For 10 crystals of space group Cmcm, the table shows the density and mean nearest-neighbour distance. These were obtained from PET-MAD-S 1.6 calculations in UPET 0.3.1.

```
crystal,density (g/cm³),mean nearest-neighbour distance (Å)
NaBH4,1.069,1.395
BaSi,4.370,2.949
CaAg,4.585,3.019
RbPbI3,5.037,3.324
AlIn3Te4,5.548,2.842
YGe3,6.174,2.606
Li2InPb,6.638,3.001
MoP,7.630,2.401
Ag,10.254,2.902
InCuAu,12.154,2.724
```

No clear link between the mean nearest-neighbour distance and the density can be seen here. BaSi and Ag have nearly the same mean nearest-neighbour distance, 2.949 Å and 2.902 Å. Their density differs clearly, 4.370 g/cm³ against 10.254 g/cm³.